Calculated formation energy, density and volume per atom of crystals that contain germanium

For 15 crystals that contain germanium, the table gives the formation energy, density and volume per atom. These are calculated values, obtained with LDA in CP2K. Unlike the other columns, the mean atomic mass is taken from the formula rather than calculated.

| crystal | structure | formation energy (eV/atom) | density (g/cm³) | mean atomic mass (u) | volume per atom (Å³) |
|---|---|---|---|---|---|
| Si5GeN8 | I-4 | -1.25 | 4.00 | 23 | 9.65 |
| Si6GeSn5 | Cm | 0.21 | 4.33 | 70 | 26.66 |
| SiGe | C2/c | 0.15 | 4.45 | 50 | 18.79 |
| ZnGa2GeO6 | P-6m2 | -1.75 | 5.92 | 37 | 10.48 |
| Mg2Ge2Te3Se | P4/mmm | -0.49 | 5.57 | 82 | 24.42 |
| SiGeN2O | P2_1 | -1.43 | 3.87 | 29 | 12.43 |
| GeBi2Te3S | R3m | -0.19 | 7.48 | 129 | 28.73 |
| Cd2GeSnAs4 | P1 | -0.02 | 5.71 | 89 | 26.02 |
| Co2Ni2SiGe3 | Pm | -0.35 | 8.19 | 60 | 12.19 |
| CaGe2 | Cmmm | -0.42 | 4.62 | 62 | 22.22 |
| Mg2Ge | antifluorite | -0.26 | 3.15 | 40 | 21.29 |
| Si5Ge3 | P-4m2 | 0.02 | 3.66 | 45 | 20.32 |
| ScInGe2Sb2Te8 | R3m | -0.33 | 6.49 | 112 | 28.69 |
| Ge3P4 | P31c | 0.15 | 3.91 | 49 | 20.74 |
| SiGe9Sn2 | Cm | 0.04 | 5.45 | 77 | 23.35 |

The volume per atom spans from 9.65 Å³ for Si5GeN8 to 28.73 Å³ for GeBi2Te3S. Crystals with a higher mean atomic mass mostly have a larger volume per atom as well, though the trend is not strict. One exception is Co2Ni2SiGe3, with a mean atomic mass of 60 u and a volume per atom of 12.19 Å³, compared with Mg2Ge, with a mean atomic mass of 40 u and a volume per atom of 21.29 Å³. Its mean atomic mass is higher, but its volume per atom is smaller.

Not every crystal here is known to be makeable. Calculations like these cannot show that, and some of the crystals exist only on paper.